We calculated electron affinity, band gap and surface energy for 10 films with (0001) faces with PBEsol, using CP2K 2026.2. The table gives the results.

| crystal | crystal structure | film | electron affinity (eV) | band gap (eV) | surface energy (J/m²) |
|---|---|---|---|---|---|
| Ga2Se3(0001) | P6_122 | 16.0 Å | 4.9 | 0.898 | 0.1 |
| Te(0001) | P3_121 | 6.0 Å | 5.0 | 0.553 | 0.2 |
| GeO2(0001) | P3_221 | 9.5 Å | 4.9 | 3.352 | 0.7 |
| AlN(0001) | P6_3/mmc | 6.3 Å | 2.1 | 3.307 | 1.0 |
| Ga2O3(0001) | R-3c | 6.7 Å | 4.5 | 2.920 | 1.0 |
| AlGaO3(0001) | R-3 | 13.3 Å | 3.1 | 3.709 | 1.2 |
| Rh2S3(0001) | R-3c | 7.9 Å | 5.0 | 0.203 | 1.3 |
| In2O3(0001) | R-3c | 4.8 Å | 4.5 | 1.217 | 1.3 |
| AlCoO3(0001) | R-3 | 17.1 Å | 5.2 | 0.679 | 1.7 |
| Ge3N4(0001) | P6_3/m | 4.6 Å | 5.9 | 0.348 | 2.1 |

Of the crystals listed, Ge3N4(0001) has the largest electron affinity (5.9 eV) and AlN(0001) the smallest electron affinity (2.1 eV). In most cases, the band gap decreases as the electron affinity increases.

GeO2(0001) departs from this. Its electron affinity is larger than that of Ga2O3(0001) (4.9 eV against 4.5 eV), yet its band gap is larger (3.352 eV against 2.920 eV). Averaged over the 3 crystals that contain aluminium, the electron affinity is 3.5 eV. For the rest it is 5.0 eV.